### Gap between filled and empty levels and maximum shift of a host atom of point defects in crystals that contain sulfur

This table holds the gap between filled and empty levels and maximum shift of a host atom that I calculated for 12 point defects in crystals that contain sulfur. The calculations were done with PBE in VASP 6.6.1.

| crystal | crystal structure | defect | gap between filled and empty levels (eV) | max. shift of a host atom (Å) |
|---|---|---|---|---|
| ZnS | zinc blende | S vacancy, cell of 31 atoms | 2.217 | 0.472 |
| Zn5Se2S3 | R3m | Se interstitial, cell of 31 atoms | 1.352 | 1.212 |
| Cd4HgS5 | R3m | S vacancy (site 1 of 5), cell of 29 atoms | 0.791 | 0.595 |
| Zn3Cd2S5 | R3m | Zn interstitial, cell of 31 atoms | 0.751 | 0.119 |
| SnS2 | – | Sn-on-S antisite, sheet, cell of 36 atoms | 0.637 | 0.679 |
| Bi3SbTe3S3 | – | S vacancy (next to 4 Bi and 2 Sb), sheet, cell of 19 atoms | 0.586 | 0.419 |
| Sn4SeS7 | R3m | S interstitial, cell of 25 atoms | 0.404 | 1.176 |
| FeS2 | Pnnm | Fe-on-S antisite, +2% biaxial strain in the (001) plane, cell of 24 atoms | 0.265 | 0.048 |
| Mg2TeS | P-4m2 | F interstitial, cell of 33 atoms | 0.000 | 0.348 |
| Ag4SeS | Amm2 | Cu interstitial, cell of 25 atoms | 0.000 | 1.135 |
| Hg2SeS | P3m1 | S interstitial, cell of 37 atoms | 0.000 | 1.130 |
| Zn2SeS | P3m1 | Zn vacancy (next to 3 S and 1 Se), +1% biaxial strain in the (0001) plane, cell of 35 atoms | 0.000 | 0.160 |

The gap between filled and empty levels and the maximum shift of a host atom do not appear to be related in any clear way here.